The table below lists the change in volume per atom and distance to the site's neighbours of 13 point defects in crystals that contain gallium. All values were calculated with PBE in VASP.

| crystal | crystal structure | defect | change in volume (%) | mean distance to neighbours (Å) |
|---|---|---|---|---|
| AlGa5Sb5As | Cm | 20% Sn | 5.14 | 2.8219 |
| Ga7Sb3P4 | Cm | Te-doped, cell of 28 atoms | 1.34 | 2.7477 |
| Ga4InAs5 | R3m | Sn-doped, cell of 30 atoms | 2.39 | 2.6924 |
| Al5GaAs3P3 | Cm | Se-doped, cell of 24 atoms | 0.26 | 2.5705 |
| Al4GaP5 | I-4 | 20% Se | 1.91 | 2.5420 |
| GaInBAs3 | P3m1 | Sn-doped, cell of 24 atoms | 0.97 | 2.4912 |
| Ga4As3P | Cm | 12.5% Si | 0.72 | 2.4320 |
| GaInAsP | R3m | 14.3% Zn | −2.00 | 2.4183 |
| AlGa2In3P6 | P3m1 | Si-doped, cell of 36 atoms | −0.09 | 2.3353 |
| AlGa2PN2 | Cm | Cd-doped, cell of 24 atoms | 1.78 | 2.3310 |
| AlGaCu2O4 | P-6m2 | 16.7% Cd | 3.19 | 2.2654 |
| ScAl2Ga3N6 | P3m1 | 25% Sn | 4.19 | 2.2075 |
| AlGaIn2O6 | R3 | Ge-doped, cell of 40 atoms | 0.62 | 1.9784 |

Among the crystals in the table, AlGa5Sb5As with 20% Sn has the largest change in volume per atom, at 5.14 %, and GaInAsP with 14.3% Zn has the smallest change in volume per atom, at −2.00 %. Within this table, the change in volume per atom and the distance to the site's neighbours show no clear relation to each other. On average, the change in volume per atom is 0.56 % for the 7 crystals that contain phosphorus and 2.75 % for the others.